The table below lists the minimum direct gap and formation energy of 16 crystals of space group R3, all calculated with PBE in the unnamed code.

```
crystal        minimum direct gap (eV)  formation energy (eV/atom)
La2ScAlO6                        4.125                       -3.15
YAl3O6                           4.946                       -3.05
LaSc2GaO6                        4.359                       -3.03
YGa3O6                           2.854                       -2.18
Li2NbSbO6                        3.060                       -2.09
NaLiNbSbO6                       2.936                       -2.03
YIn3O6                           1.979                       -2.01
LiNbSbHO6                        2.934                       -1.69
Na2Ta2S3O3                       1.349                       -1.63
Zn4SiGeSn2O12                    1.487                       -1.60
Na2Nb2S3O3                       1.339                       -1.57
GaIn2BiO6                        2.422                       -1.44
NiSbO3                           0.909                       -0.98
Al3GaS6                          2.071                       -0.90
AlGa2N3                          2.405                       -0.75
SnC7                             1.027                        1.43
```

Of the crystals listed, SnC7 has the highest formation energy (1.43 eV/atom) and La2ScAlO6 the lowest (-3.15 eV/atom). As a general trend, a crystal with a larger minimum direct gap tends to have a lower formation energy. Compare AlGa2N3 with Na2Ta2S3O3. The minimum direct gap is 2.405 eV for AlGa2N3 and 1.349 eV for Na2Ta2S3O3, so AlGa2N3 has the larger minimum direct gap, but its formation energy is higher: -0.75 eV/atom against -1.63 eV/atom.